For 11 crystals of three elements, the mean nearest-neighbour distance and effective electron mass were calculated with GPAW 26.7.0 at the PBEsol+D3(BJ) level and are given in the table. The column of mean atomic mass is derived from the formula of each crystal rather than calculated.

```
crystal          structure  mean atomic mass (u)  mean nearest-neighbour distance (Å)  electron mass (mₑ)
B12AsP                 R3m                    17                               1.7603                 0.4
NaAsF6                 R-3                    26                               1.8284                 1.0
Al2GaN3             Cmc2_1                    28                               1.8961                 0.3
GaAl3N4              P-4m2                    26                               1.8985                 0.4
KMgF3     cubic perovskite                    24                               2.1415                 0.5
GaAlP2                P3m1                    40                               2.3518                 0.4
Al2SeS              P6_3mc                    41                               2.3682                 0.5
GaInS2                 R3m                    62                               2.4191                 0.1
Al3Sb2As              P3m1                    67                               2.5380                 0.1
LiZnSb        half-Heusler                    65                               2.6806                 0.3
CaMg2As2             P-3m1                    48                               2.6870                 0.4
```

A higher mean atomic mass usually goes together with a larger mean nearest-neighbour distance in this table. Al2GaN3 has a higher mean atomic mass than KMgF3 (28 u against 24 u), but its mean nearest-neighbour distance is smaller (1.8961 Å against 2.1415 Å). CaMg2As2 has the largest mean nearest-neighbour distance (2.6870 Å) and B12AsP the smallest (1.7603 Å).